For each of 6 crystals of two elements, the Poisson's ratio and density of states at the Fermi level were calculated using r2SCAN as implemented in the unnamed plane-wave code, and the results are collected in the following table.

| crystal | structure | Poisson's ratio | DOS at the Fermi level (states/eV per atom) |
|---|---|---|---|
| NbN | rock salt | 0.313 | 0.462 |
| CoSi2 | I4/mmm | 0.297 | 0.254 |
| VO2 | rutile | 0.285 | 0.422 |
| NiSi | Pnma | 0.285 | 0.261 |
| GeSn | wurtzite | 0.230 | 0.009 |
| ScP | rock salt | 0.221 | 0.105 |

- NbN shows the highest Poisson's ratio of all entries, 0.313. At the other end of the range lies ScP, with 0.221.
- The density of states at the Fermi level and the Poisson's ratio are positively correlated in this set, in that a higher density of states at the Fermi level usually goes together with a higher Poisson's ratio.
- VO2 and CoSi2 depart from this trend: VO2 has the higher density of states at the Fermi level (0.422 states/eV per atom against 0.254 states/eV per atom), yet its Poisson's ratio is lower (0.285 against 0.297).